Shown below are 11 crystals that contain tantalum with their volume per atom, basal-plane product of resistivity and mean free path, c-axis Drude plasma energy and shear modulus. All values were calculated with r2SCAN using the unnamed plane-wave code.

```
crystal	structure	volume per atom (Å³)	basal-plane product of resistivity and mean free path (×10⁻¹⁶ Ω m²)	c-axis Drude plasma energy (eV)	shear modulus (GPa)
Ti2TaRu3	P4/mmm	14.83	14.2	3.523	109.26
Ta2Nb	CdI2 type	18.04	5.8	6.946	58.99
Ta3Nb	P4/mmm	18.06	4.5	8.781	58.28
TaWGe4	P4/mmm	15.54	15.7	2.645	143.34
TaVMoP3	P3m1	14.51	16.0	2.958	133.86
TaNbMoP3	P3m1	15.38	17.1	3.225	133.06
TaWMoP3	P3m1	14.86	14.6	5.249	139.05
Ta2NbC3	P-3m1	11.16	7.4	7.491	225.04
Ta3Ru2W	P4/mmm	16.09	11.2	2.865	96.69
Zr2TaC2N	P-3m1	12.03	10.4	4.591	189.71
TiTaW2	P4mm	16.52	5.4	5.294	69.17
```

The highest shear modulus in the table belongs to Ta2NbC3 (225.04 GPa), the lowest to Ta3Nb (58.28 GPa). On the whole, the crystals whose shear modulus is higher are those whose volume per atom is smaller. The trend does not hold everywhere. Compared with Ti2TaRu3, TaWGe4 has a higher shear modulus (143.34 GPa against 109.26 GPa), but its volume per atom is larger (15.54 Å³ against 14.83 Å³).